## Computed formation energy, maximum zone-centre phonon frequency without LO shift and transverse speed of sound for crystals that contain oxygen

This memo reports the formation energy, maximum zone-centre phonon frequency without LO shift and transverse speed of sound of 15 crystals that contain oxygen. All values were calculated with PBEsol using VASP.

```
crystal	structure	formation energy (eV/atom)	max. phonon at Γ, no LO shift (cm⁻¹)	transverse speed of sound (km/s)
Cs3AgO	P6_3/mmc	-0.6139	315	0.941
YGaO3	cubic perovskite	-2.5744	739	4.132
Ba2BiAsO6	Fm-3m	-2.0791	679	2.977
ZrHfGe2O8	P-4m2	-2.5845	738	3.078
CuScO2	P6_3/mmc	-2.4364	740	3.161
Ti2N2O	I4/mmm	-2.0618	773	3.645
TiGeP2O	Cc	-0.7223	714	2.119
ScIn2Cu3O6	C2/m	-1.5824	665	2.530
BaGeO3	Amm2	-2.1930	704	2.276
AlGa2InO6	P-3m1	-2.0827	677	3.612
Cs2Sn2O3	R-3m	-1.4864	647	1.886
ScVO4	Cmcm	-2.9580	936	3.688
Sc2TaNbO8	P2	-3.2418	814	3.452
TiWO4	Pmn2_1	-2.5347	735	3.886
Zn3CdO4	Amm2	-1.3186	572	2.153
```

The formation energy tends to decrease as the maximum zone-centre phonon frequency without LO shift increases. Crystals whose maximum zone-centre phonon frequency without LO shift is higher mostly show a lower formation energy. One exception is Ti2N2O, compared with TiWO4. Although the maximum zone-centre phonon frequency without LO shift of Ti2N2O is higher (773 cm⁻¹ against 735 cm⁻¹), its formation energy (−2.0618 eV/atom) is higher than that of TiWO4 (−2.5347 eV/atom). Averaged over the 4 crystals that contain scandium, the maximum zone-centre phonon frequency without LO shift is 789 cm⁻¹. For the others, the average is 663 cm⁻¹. These results do not indicate whether each crystal can actually be made, and some of the crystals exist only on paper.